## Crystals that contain oxygen compared by net spin moments per atom

The table lists the net spin moments per atom of 10 crystals that contain oxygen, calculated with PBE in Quantum ESPRESSO. PBEsol provides the relaxed crystal structures that these calculations start from. Unlike the other columns, the mean atomic mass comes from the formula alone, not from the calculations.

```json
[
  {"crystal": "Ba2LaIrO6 (R-3)", "net moment per atom (μB)": 0.20, "mean atomic mass (u)": 70.18},
  {"crystal": "MnO2 (rutile)", "net moment per atom (μB)": 0.00, "mean atomic mass (u)": 28.98},
  {"crystal": "AlFeBi2O6 (R3)", "net moment per atom (μB)": 0.50, "mean atomic mass (u)": 59.68},
  {"crystal": "ZrCo2PbO6 (P4/mmm)", "net moment per atom (μB)": 0.00, "mean atomic mass (u)": 51.23},
  {"crystal": "HfVO4 (Pmn2_1)", "net moment per atom (μB)": 0.17, "mean atomic mass (u)": 48.90},
  {"crystal": "Mn3InAuO8 (Cm)", "net moment per atom (μB)": 0.69, "mean atomic mass (u)": 46.51},
  {"crystal": "Ti2FeNiO6 (R3)", "net moment per atom (μB)": 0.44, "mean atomic mass (u)": 30.63},
  {"crystal": "Ba2TaRuO6 (Fm-3m)", "net moment per atom (μB)": 0.10, "mean atomic mass (u)": 65.27},
  {"crystal": "Nb2VWO8 (Pmmm)", "net moment per atom (μB)": 0.21, "mean atomic mass (u)": 45.72},
  {"crystal": "VO2 (rutile)", "net moment per atom (μB)": 0.33, "mean atomic mass (u)": 27.65}
]
```

Mn3InAuO8 and Nb2VWO8 have nearly the same mean atomic mass (46.51 u and 45.72 u) but clearly different net spin moments per atom (0.69 μB and 0.21 μB). We find no clear pattern between the mean atomic mass and the net spin moment per atom in these crystals.